We ran r2SCAN calculations in VASP 6.6.1 for 10 crystals that contain ruthenium, and the table gives their minimum direct gap and volume per atom. The mean atomic mass is not a result of the calculations. It follows directly from the formula.

| crystal | structure | minimum direct gap (eV) | mean atomic mass (u) | volume per atom (Å³) |
|---|---|---|---|---|
| TiRuO3 | R3c | 0.6 | 39.4 | 10.27 |
| ZrRuN2 | C2/m | 0.8 | 55.1 | 10.66 |
| TiAl2Ru | F-43m | 0.6 | 50.7 | 14.31 |
| RuS2 | Pnnm | 1.7 | 55.1 | 15.36 |
| TaRuP | half-Heusler | 1.9 | 104.3 | 16.47 |
| NbRuAs | half-Heusler | 1.9 | 89.6 | 17.44 |
| TaRuAs | half-Heusler | 1.3 | 119.0 | 17.47 |
| RuSe2 | Pa-3 | 0.8 | 86.3 | 17.74 |
| RuTe2 | Pa-3 | 0.5 | 118.8 | 22.26 |
| Tl3Ru | P4_2/mnm | 0.4 | 178.6 | 24.44 |

Of all entries, Tl3Ru has the largest volume per atom (24.44 Å³) and TiRuO3 the smallest volume per atom (10.27 Å³). Crystals with a larger volume per atom mostly have a higher mean atomic mass as well. The tendency does not hold for RuSe2 and TaRuP. The volume per atom of RuSe2 is larger, at 17.74 Å³ against 16.47 Å³, but its mean atomic mass is lower: 86.3 u against 104.3 u.